### Calculated surface energy, minimum direct gap and ionisation energy of films with (10-10) faces

Using PBE in the unnamed code, surface energy, minimum direct gap and ionisation energy were calculated for 10 films with (10-10) faces, and the table gives the results.

| crystal | crystal structure | film | surface energy (J/m²) | minimum direct gap (eV) | ionisation energy (eV) |
|---|---|---|---|---|---|
| AgHF2(10-10) | R-3m | 7.8 Å | 0.263 | 0.707 | 6.1 |
| AlGa5N6(10-10) | P31m | 9.6 Å | 1.647 | 1.901 | 5.9 |
| AlP(10-10) | wurtzite | 13.5 Å | 0.789 | 1.941 | 5.7 |
| AlN(10-10) | wurtzite | 5.4 Å | 1.971 | 2.641 | 5.7 |
| Ga5InAs3P3(10-10) | P31m | 6.0 Å | 0.537 | 1.393 | 5.5 |
| AlAs(10-10) | wurtzite | 13.9 Å | 0.622 | 1.617 | 5.3 |
| Al3In3Sb2AsP3(10-10) | P31m | 6.3 Å | 0.377 | 0.955 | 5.1 |
| HgTe(10-10) | P3_221 | 17.8 Å | 0.166 | 0.800 | 5.0 |
| In6Sb3AsP2(10-10) | P31m | 13.4 Å | 0.296 | 0.457 | 4.7 |
| Ga6Sb3AsP2(10-10) | P31m | 18.7 Å | 0.324 | 0.212 | 4.4 |

Of the crystals in the table, AlN(10-10) has the highest surface energy, 1.971 J/m², and HgTe(10-10) the lowest surface energy, 0.166 J/m². The minimum direct gap and the surface energy tend to rise together: a crystal whose minimum direct gap is larger usually has a higher surface energy.

Compare HgTe(10-10) with Ga6Sb3AsP2(10-10): HgTe(10-10) has the larger minimum direct gap, 0.800 eV against 0.212 eV, and still its surface energy (0.166 J/m²) is lower than that of Ga6Sb3AsP2(10-10) (0.324 J/m²). A mean surface energy of 1.081 J/m² belongs to the 5 crystals that contain aluminium. For the remaining crystals it is 0.317 J/m².